### Survey of band gap, density and volume per atom across crystals of space group R-3m that contain oxygen

This table reports calculated band gap, density and volume per atom for 13 crystals of space group R-3m that contain oxygen. All values come from PBEsol calculations performed in the unnamed plane-wave code.

| crystal | band gap (eV) | density (g/cm³) | volume per atom (Å³) |
|---|---|---|---|
| GaO | 0.98 | 5.4 | 13.12 |
| Mg3Cd5O8 | 0.18 | 6.8 | 11.65 |
| NiO2 | 1.18 | 4.6 | 11.00 |
| YOF | 4.95 | 5.3 | 12.90 |
| MgO2 | 2.48 | 3.1 | 10.02 |
| FeAgO2 | 1.07 | 6.5 | 12.46 |
| Ga2O3 | 2.85 | 5.3 | 11.78 |
| CrAuO2 | 0.46 | 9.9 | 11.75 |
| CoO | 0.00 | 6.9 | 8.96 |
| LiCrO2 | 2.95 | 4.3 | 8.81 |
| CrAgO2 | 0.28 | 6.8 | 11.72 |
| Mg5Cd3O8 | 1.78 | 5.6 | 10.78 |
| CuRhO2 | 0.71 | 7.2 | 11.51 |

Of all entries, YOF has the largest band gap and CoO the smallest band gap, at 4.95 eV and 0.00 eV respectively. An inverse relation between density and band gap is apparent. Crystals whose density is higher generally have a smaller band gap, though not in every case.

One departure from the trend concerns YOF and MgO2. With 5.3 g/cm³ against 3.1 g/cm³, YOF has the higher density, but its band gap (4.95 eV) is larger than that of MgO2 (2.48 eV). For GaO the density is 5.4 g/cm³, for YOF it is 5.3 g/cm³, practically the same. Their band gap, however, is 0.98 eV and 4.95 eV respectively.